Maximum zone-centre phonon frequency without LO shift and elastic constant C44 of crystals of space group R3m

The table lists the maximum zone-centre phonon frequency without LO shift and elastic constant C44 of 16 crystals of space group R3m. All values were calculated with PET-OMat-S in UPET.

| crystal | max. phonon at Γ, no LO shift (cm⁻¹) | C44 (GPa) |
|---|---|---|
| AlB4PN4 | 1141.2 | 151.4 |
| Nb3CN | 606.1 | 84.1 |
| ZnSiN2 | 983.6 | 77.3 |
| Ga3In2N5 | 665.1 | 63.3 |
| Co2PdRuSi8 | 364.4 | 57.2 |
| Al2Ni2Cu3 | 343.0 | 53.6 |
| SiGe3C | 627.9 | 50.1 |
| Mn2CoPdSb2 | 231.0 | 41.3 |
| Al2In3P4N | 495.1 | 32.5 |
| CdFe3Sn | 259.5 | 30.0 |
| Li3GaIn | 365.6 | 23.4 |
| MgZn2Cd2S5 | 371.7 | 19.7 |
| BaZrPI | 306.4 | 19.3 |
| MgCd4SeS4 | 349.9 | 15.0 |
| Mg4Cd4Se3S5 | 362.8 | 14.6 |
| ZnHg3Se3S | 250.8 | 14.1 |

In most cases, a higher elastic constant C44 goes with a higher maximum zone-centre phonon frequency without LO shift. Mn2CoPdSb2 runs against this tendency when compared with Mg4Cd4Se3S5. Its elastic constant C44 is higher, with 41.3 GPa as opposed to 14.6 GPa. Its maximum zone-centre phonon frequency without LO shift, however, is lower, with 231.0 cm⁻¹ as opposed to 362.8 cm⁻¹. Another exception involves Al2Ni2Cu3 and MgZn2Cd2S5. Here Al2Ni2Cu3 has a higher elastic constant C44, 53.6 GPa versus 19.7 GPa. Its maximum zone-centre phonon frequency without LO shift of 343.0 cm⁻¹ is still lower than the 371.7 cm⁻¹ of MgZn2Cd2S5. The 5 crystals that contain nitrogen have a mean maximum zone-centre phonon frequency without LO shift of 778.2 cm⁻¹. The remaining crystals average 348.5 cm⁻¹.